# Formation energy and mean nearest-neighbour distance across crystals that contain zirconium, computed values

The values in the table are computed ones: the formation energy and mean nearest-neighbour distance of 10 crystals that contain zirconium, from r2SCAN runs in VASP.

```
crystal	formation energy (eV/atom)	mean nearest-neighbour distance (Å)
Zr4Hf8Al3Ga (Fmm2)	-0.1585	3.02
ZrNbCu2 (Amm2)	0.0343	2.58
ZrW3Si5 (Cm)	-0.1872	2.57
ZrTiWSi6 (P2)	-0.4181	2.55
BaZrHfPbO6 (Pmmm)	-3.2352	2.25
Zr3NbMo2N6 (Cm)	-1.2266	2.20
Ba2ZrRuO6 (P4/mmm)	-2.8473	2.20
ZrHfSn2O6 (Pmm2)	-2.6828	2.09
Zr2N2O (Cc)	-2.3803	2.07
Zr3HfO8 (I-42m)	-3.8014	2.06
```

The formation energy spans the range from -3.8014 eV/atom for Zr3HfO8 to 0.0343 eV/atom for ZrNbCu2. Most crystals with a larger mean nearest-neighbour distance also show a higher formation energy, but this holds as a tendency rather than a rule. An example that breaks the trend is BaZrHfPbO6, which has a larger mean nearest-neighbour distance than Zr2N2O (2.25 Å and 2.07 Å) but a formation energy that is lower (-3.2352 eV/atom and -2.3803 eV/atom).